Computed values for crystals that contain selenium: minimum optical phonon frequency, Poisson's ratio and longitudinal speed of sound

Calculated minimum optical phonon frequency, Poisson's ratio and longitudinal speed of sound are given for 15 crystals that contain selenium. The calculations were done with PET-OMat-S in UPET 0.3.1.

```
crystal             min. optical phonon at Γ (cm⁻¹)  Poisson's ratio  longitudinal speed of sound (km/s)
K4SeS (R-3m)                                   58.7             0.31                                3.77
Pb4TeSeS2 (Cmmm)                              -65.9             0.29                                3.18
Zn5TeSeS3 (Imm2)                               46.8             0.29                                4.60
ZnCd4Te4Se (R3m)                               21.4             0.33                                3.21
Be4CdSe3S2 (I-4m2)                             50.6             0.26                                5.56
CdHg6Te4Se3 (R3m)                              13.9             0.33                                2.75
ZnCd3Te2Se2 (Cm)                               30.6             0.32                                3.38
Zn8Te3Se4S (P3m1)                              21.5             0.30                                3.99
Fe3SeO6 (R3)                                  124.6             0.21                                5.30
LiPSe2 (C2/m)                                  58.3             0.22                                3.06
ZnHgSe2 (P-4m2)                                18.9             0.32                                3.36
RuSe2 (Pa-3)                                  118.8             0.24                                5.66
ZnHg2Se3 (C2)                                  29.0             0.25                                1.88
ZnCd5Se3S3 (P3m1)                              23.6             0.35                                3.82
LiSnTeSe (R3m)                                 77.4             0.26                                3.30
```

The minimum optical phonon frequency ranges from -65.9 cm⁻¹ for Pb4TeSeS2 to 124.6 cm⁻¹ for Fe3SeO6. On the whole, the Poisson's ratio is lower in crystals whose minimum optical phonon frequency is higher. The trend is not without exceptions. K4SeS is an exception. Its minimum optical phonon frequency is higher than that of ZnHg2Se3 (58.7 cm⁻¹ against 29.0 cm⁻¹). Yet its Poisson's ratio, 0.31, is higher than that of ZnHg2Se3, 0.25. The tendency is likewise broken by ZnCd5Se3S3 and Pb4TeSeS2. For ZnCd5Se3S3, a minimum optical phonon frequency of 23.6 cm⁻¹ is obtained. For Pb4TeSeS2, -65.9 cm⁻¹ is obtained. So ZnCd5Se3S3 has the higher minimum optical phonon frequency. Its Poisson's ratio of 0.35 is still higher than that of Pb4TeSeS2 (0.29). A close pair in minimum optical phonon frequency is formed by K4SeS and LiPSe2, with 58.7 cm⁻¹ and 58.3 cm⁻¹. In Poisson's ratio they are clearly apart: 0.31 and 0.22. Some phonon frequencies in the table are listed as negative. These are imaginary frequencies, and they show that the structure is unstable in this form.